### Films with (001) faces that contain antimony and their calculated surface energy and mean nearest-neighbour distance

For 15 films with (001) faces that contain antimony, I calculated the surface energy and mean nearest-neighbour distance with PET-OMat-S, using UPET. The values are collected below.

| crystal | crystal structure | film | surface energy (J/m²) | mean nearest-neighbour distance (Å) |
|---|---|---|---|---|
| Ru2Sb2TeS(001) | P2_1 | 18.0 Å | 1.370 | 2.48 |
| OsSbS(001) | P2_1/c | 5.8 Å | 1.122 | 2.38 |
| OsSbSe(001) | P2_1/c | 8.8 Å | 1.093 | 2.48 |
| Fe2SbAsS2(001) | P-1 | 10.8 Å | 0.910 | 2.25 |
| MnCrAlSb(001) | P2_1 | 5.0 Å | 0.820 | 2.62 |
| Ti2Sb(001) | I4/mmm | 7.4 Å | 0.808 | 2.79 |
| Ni3Sn2Sb2(001) | C2/m | 10.4 Å | 0.629 | 2.54 |
| Cu2Sb(001) | P4/nmm | 18.5 Å | 0.561 | 2.61 |
| YSb(001) | rock salt | 12.2 Å | 0.518 | 3.06 |
| Ni2PdSb4(001) | C2/m | 10.6 Å | 0.428 | 2.58 |
| PdSbS(001) | P2_13 | 12.5 Å | 0.393 | 2.51 |
| GeSb(001) | rock salt | 8.6 Å | 0.289 | 2.84 |
| InSb(001) | Pa-3 | 11.9 Å | 0.279 | 2.84 |
| PdBiSb(001) | P-1 | 12.6 Å | 0.257 | 2.78 |
| ZnSb(001) | Pbca | 12.1 Å | 0.245 | 2.64 |

Crystals with a larger mean nearest-neighbour distance tend to have a lower surface energy, although the trend is not strict. Compare Ti2Sb(001) with PdSbS(001). The mean nearest-neighbour distance is 2.79 Å for Ti2Sb(001) and 2.51 Å for PdSbS(001), so it is larger for Ti2Sb(001), yet the surface energy of Ti2Sb(001), 0.808 J/m², is higher than the 0.393 J/m² of PdSbS(001). With mean nearest-neighbour distances of 2.48 Å and 2.51 Å, OsSbSe(001) and PdSbS(001) hardly differ in this respect, whereas their surface energies of 1.093 J/m² and 0.393 J/m² do. Fe2SbAsS2(001) shows the smallest mean nearest-neighbour distance (2.25 Å), and YSb(001) the largest (3.06 Å).